### Calculated mean nearest-neighbour distance, formation energy and density of crystals that contain niobium

For 7 crystals that contain niobium, the table lists mean nearest-neighbour distance, formation energy and density. These are calculated values, obtained with PBEsol in GPAW. The mean atomic mass follows from the formula alone and needs no calculation of this kind.

```json
[
  {"crystal": "NbAu", "structure": "P4/nmm", "mean nearest-neighbour distance (Å)": 2.822, "formation energy (eV/atom)": -0.0908, "density (g/cm³)": 13.83, "mean atomic mass (u)": 144.9},
  {"crystal": "TaNbC", "structure": "P2/m", "mean nearest-neighbour distance (Å)": 2.178, "formation energy (eV/atom)": -0.6123, "density (g/cm³)": 11.55, "mean atomic mass (u)": 95.3},
  {"crystal": "Nb5Mo3", "structure": "R32", "mean nearest-neighbour distance (Å)": 2.630, "formation energy (eV/atom)": 0.0947, "density (g/cm³)": 9.20, "mean atomic mass (u)": 94.0},
  {"crystal": "Ti2TaNbCo8", "structure": "R3m", "mean nearest-neighbour distance (Å)": 2.440, "formation energy (eV/atom)": -0.2885, "density (g/cm³)": 9.67, "mean atomic mass (u)": 70.1},
  {"crystal": "NbMo2Si5Ge", "structure": "Cm", "mean nearest-neighbour distance (Å)": 2.615, "formation energy (eV/atom)": -0.5198, "density (g/cm³)": 6.59, "mean atomic mass (u)": 55.3},
  {"crystal": "Nb2Cr2CN", "structure": "P4mm", "mean nearest-neighbour distance (Å)": 2.041, "formation energy (eV/atom)": -0.6533, "density (g/cm³)": 7.89, "mean atomic mass (u)": 52.6},
  {"crystal": "Ti7NbS8", "structure": "P-6m2", "mean nearest-neighbour distance (Å)": 2.450, "formation energy (eV/atom)": -1.5927, "density (g/cm³)": 4.92, "mean atomic mass (u)": 42.8}
]
```

Of all the crystals here, NbAu has the largest mean nearest-neighbour distance (2.822 Å) and Nb2Cr2CN the smallest (2.041 Å). There is a general tendency for the mean nearest-neighbour distance to be larger where the formation energy is higher. There are exceptions, such as TaNbC compared with Ti7NbS8. The formation energy is higher for TaNbC, at -0.6123 eV/atom rather than -1.5927 eV/atom, and yet the mean nearest-neighbour distance is smaller, at 2.178 Å rather than 2.450 Å.